**Calculated ionisation energy and minimum direct gap for films that contain barium**

Below are ionisation energy and minimum direct gap of 8 films that contain barium. All values come from rev-vdW-DF2 calculations run in CP2K. Before these runs, all structures were relaxed using PBEsol.

| crystal | crystal structure | film | ionisation energy (eV) | minimum direct gap (eV) |
|---|---|---|---|---|
| BaAl2Te4(100) | I422 | 4.2 Å | 5.26 | 2.06 |
| Ba3In2O6(101) | I4/mmm | 12.4 Å | 4.63 | 1.24 |
| BaCu2PbO3(100) | – | 13 Å, Pb at the surface | 4.61 | 1.11 |
| BaCaCu2O3(100) | – | 13 Å, Ca at the surface | 4.33 | 1.76 |
| BaSrCu2O3(100) | – | 13 Å, Sr at the surface | 4.11 | 1.95 |
| BaCu2S2(100) | I4/mmm | 7.7 Å | 3.92 | 0.43 |
| Ba2Cu2O3(100) | – | 13 Å, Ba at the surface | 3.73 | 2.02 |
| BaO(001) | rock salt | 16.8 Å | 3.36 | 2.02 |

The ionisation energy is highest for BaAl2Te4(100) and lowest for BaO(001), at 5.26 eV and 3.36 eV. No clear link between the ionisation energy and the minimum direct gap is visible here.